Each of the 7 crystals of space group C2 that contain oxygen below appears with its minimum direct gap and effective electron mass, computed with PBE in VASP 6.6.1. With PBEsol, the crystal structures had been relaxed prior to the calculations reported here.

```
crystal    minimum direct gap (eV)  electron mass (mₑ)
Sn3CO8                        1.81                0.33
Si3CO8                        5.95                0.53
Ge3CO8                        3.48                0.50
Tl3Cu5O4                      0.90                1.11
HfSi2GeO8                     4.42                0.63
Si2GeO6                       4.71                0.53
ZrSi2GeO8                     4.50                0.69
```

At 5.95 eV, the minimum direct gap of Si3CO8 is the largest in the table, while Tl3Cu5O4 has the smallest, 0.90 eV. Sorting the entries by effective electron mass gives no recognizable pattern in the minimum direct gap.

A mean minimum direct gap of 4.89 eV holds for the 4 crystals that contain silicon, against 2.06 eV for all others. Down one group of the periodic table, with all else unchanged, the minimum direct gap decreases at every step: Si3CO8 5.95 eV, Ge3CO8 3.48 eV, Sn3CO8 1.81 eV.